### Maximum shift of a host atom, outward shift of the neighbours and defect formation energy in a set of point defects in crystals that contain molybdenum

What follows is a table of maximum shift of a host atom, outward shift of the neighbours and defect formation energy for 11 point defects in crystals that contain molybdenum, computed with PBE+D3(BJ) in VASP 6.6.1.

```json
[
  {"crystal": "WMo3S8", "crystal structure": "Pmm2", "defect": "W-on-Mo antisite (site 3 of 3), cell of 24 atoms", "max. shift of a host atom (Å)": 0.005, "mean outward shift of neighbours (Å)": 0.0, "defect formation energy (eV)": 0.2},
  {"crystal": "Mo2TeSe3", "crystal structure": "Pmn2_1", "defect": "Te-on-Se antisite (site 2 of 3), cell of 24 atoms", "max. shift of a host atom (Å)": 0.075, "mean outward shift of neighbours (Å)": 0.0, "defect formation energy (eV)": 0.7},
  {"crystal": "WMoTe2S2", "crystal structure": "P3m1", "defect": "Te vacancy (next to 3 Mo), cell of 23 atoms", "max. shift of a host atom (Å)": 0.074, "mean outward shift of neighbours (Å)": -0.1, "defect formation energy (eV)": 2.4},
  {"crystal": "WMoP2Cl2", "crystal structure": "P3m1", "defect": "P vacancy (next to 3 W), cell of 23 atoms", "max. shift of a host atom (Å)": 0.043, "mean outward shift of neighbours (Å)": 0.0, "defect formation energy (eV)": 2.8},
  {"crystal": "NbMo2Se3S3", "crystal structure": "P3m1", "defect": "S vacancy (site 1 of 3), cell of 35 atoms", "max. shift of a host atom (Å)": 0.043, "mean outward shift of neighbours (Å)": 0.0, "defect formation energy (eV)": 3.1},
  {"crystal": "W3MoSe8", "crystal structure": "P-6m2", "defect": "Se vacancy (site 4 of 4), cell of 35 atoms", "max. shift of a host atom (Å)": 0.089, "mean outward shift of neighbours (Å)": -0.1, "defect formation energy (eV)": 3.2},
  {"crystal": "WMoTeSe3", "crystal structure": "P3m1", "defect": "Se vacancy (site 3 of 6), cell of 35 atoms", "max. shift of a host atom (Å)": 0.070, "mean outward shift of neighbours (Å)": 0.0, "defect formation energy (eV)": 3.3},
  {"crystal": "NbW2MoSe8", "crystal structure": "Pmm2", "defect": "Se vacancy (site 1 of 4), cell of 23 atoms", "max. shift of a host atom (Å)": 0.094, "mean outward shift of neighbours (Å)": -0.1, "defect formation energy (eV)": 3.4},
  {"crystal": "ZrMoTeS3", "crystal structure": "P3m1", "defect": "Te-on-Mo antisite, cell of 24 atoms", "max. shift of a host atom (Å)": 0.154, "mean outward shift of neighbours (Å)": 0.1, "defect formation energy (eV)": 4.5},
  {"crystal": "TaMoTe2S2", "crystal structure": "P-6m2", "defect": "Te-on-Ta antisite, cell of 24 atoms", "max. shift of a host atom (Å)": 0.152, "mean outward shift of neighbours (Å)": 0.1, "defect formation energy (eV)": 4.7},
  {"crystal": "NbMo2SnS8", "crystal structure": "P-6m2", "defect": "S-on-Mo antisite, cell of 36 atoms", "max. shift of a host atom (Å)": 0.215, "mean outward shift of neighbours (Å)": 0.1, "defect formation energy (eV)": 5.5}
]
```

The S-on-Mo antisite in NbMo2SnS8 has the highest defect formation energy here (5.5 eV), and the W-on-Mo antisite in WMo3S8 the lowest (0.2 eV). Mostly, the crystals with a higher defect formation energy also show a larger maximum shift of a host atom. Not every crystal follows the trend. For the S vacancy in NbMo2Se3S3 the defect formation energy is 3.1 eV, higher than the 0.7 eV of the Te-on-Se antisite in Mo2TeSe3, and still its maximum shift of a host atom (0.043 Å) is smaller than that of the Te-on-Se antisite in Mo2TeSe3 (0.075 Å). The defects are neutral, and their energies are for atoms exchanged with the pure elements.